## The mean nearest-neighbour distance, band gap and density of crystals that contain arsenic from calculation

The table lists the mean nearest-neighbour distance, band gap and density of 10 crystals that contain arsenic, calculated with HISS in the unnamed code. Unlike the other columns, the mean atomic mass comes from the formula, not from the calculations.

```
crystal     structure  mean nearest-neighbour distance (Å)  band gap (eV)  density (g/cm³)  mean atomic mass (u)
NbAs           I4_1md                               2.5975           0.00             8.16                 83.91
MoAs         P6_3/mmc                               2.5177           0.00             9.10                 85.44
MoAs          WC type                               2.5196           0.00             9.13                 85.44
In6SbAs4P        P3m1                               2.6218           0.36             5.57                 95.11
CdGeAsP    I2_12_12_1                               2.4130           1.58             5.16                 72.73
Ga2AsN             Cm                               2.0736           1.91             5.97                 57.09
CdSiAs2         I-42d                               2.4229           1.97             5.11                 72.58
MgGeAs2         I-42d                               2.4677           2.00             4.21                 61.69
B2AsP              Cm                               1.9762           2.02             4.27                 31.88
BAs          wurtzite                               2.0516           2.06             5.31                 42.87
```

Ordered by mean atomic mass, the crystals fall roughly into the reverse order of band gap. Compared with NbAs, In6SbAs4P has a higher mean atomic mass (95.11 u against 83.91 u) but a larger band gap (0.36 eV against 0.00 eV), contrary to the trend.